# Calculated elastic constant C44 and formation energy for crystals that contain zinc

The table gives elastic constant C44 and formation energy of 11 crystals that contain zinc. These are calculated values, obtained with PET-OMAD-S in UPET 0.3.1.

```
crystal	structure	C44 (GPa)	formation energy (eV/atom)
ZnSnSb2	I-42d	27.33	-0.02
MgZnCu2	Heusler	71.32	-0.09
ZnSnP2	I-42d	48.07	-0.18
Zn2CdHgTe4	P3m1	14.59	-0.31
Zn2Sn2TeSe3	P4/mmm	17.60	-0.31
ZnCdAsCl	R3m	6.21	-0.39
Li2Zn3Te4	P-43m	18.62	-0.58
ZnCd2Se3	I-4m2	26.04	-0.59
ZnCdSe2	R3m	18.29	-0.60
Y3ZnTlP4	P-43m	5.56	-0.76
Ca3Zn2CdSe3S3	P31m	0.36	-1.23
```

The formation energy ranges from −1.23 eV/atom for Ca3Zn2CdSe3S3 to −0.02 eV/atom for ZnSnSb2. Crystals with a higher formation energy mostly have a higher elastic constant C44 as well. The trend fails for Zn2CdHgTe4 and ZnCd2Se3. Of the two, Zn2CdHgTe4 has the higher formation energy, at −0.31 eV/atom against −0.59 eV/atom. Yet its elastic constant C44 of 14.59 GPa is lower than the 26.04 GPa of ZnCd2Se3. ZnCdAsCl and ZnCdSe2 are another exception. ZnCdAsCl has the higher formation energy (−0.39 eV/atom against −0.60 eV/atom), but its elastic constant C44 is lower (6.21 GPa against 18.29 GPa). The 3 crystals that contain tin have a mean formation energy of −0.17 eV/atom. The others average −0.57 eV/atom.